Using LDA in VASP, we calculated the maximum atomic spin moments of 14 crystals that contain selenium, and the results are collected in the table below. The crystal structures had already been relaxed with PBE+D3(BJ) before these calculations were made. The mean atomic mass is given by the formula of each crystal, not by the calculations.

| crystal | structure | max. spin moment of an atom (μB) | mean atomic mass (u) |
|---|---|---|---|
| V2Se3S | P3m1 | 0.217 | 61.81 |
| TiReSe4 | P-6m2 | 0.000 | 91.66 |
| VPbSe3S | P3m1 | 1.191 | 87.85 |
| Ti3V2Se8S2 | P3m1 | 0.690 | 62.76 |
| VTeSe | P-3m1 | 0.730 | 85.84 |
| Hf3V2Se10 | P-3m1 | 1.127 | 95.14 |
| VSbSe4 | P-6m2 | 0.783 | 81.43 |
| HfVSe4 | P2/m | 0.966 | 90.89 |
| ZrHf2VSe8 | P-3m1 | 1.177 | 94.24 |
| YVSe4 | P-6m2 | 0.884 | 75.96 |
| VGaSe2S2 | Pm | 0.000 | 57.12 |
| NbVSe4 | P-6m2 | 0.727 | 76.62 |
| V2Te3Se | P-3m1 | 0.662 | 93.94 |
| ReTeSe | P3m1 | 0.000 | 130.93 |

There is no obvious pattern linking the maximum atomic spin moment to the mean atomic mass in this set.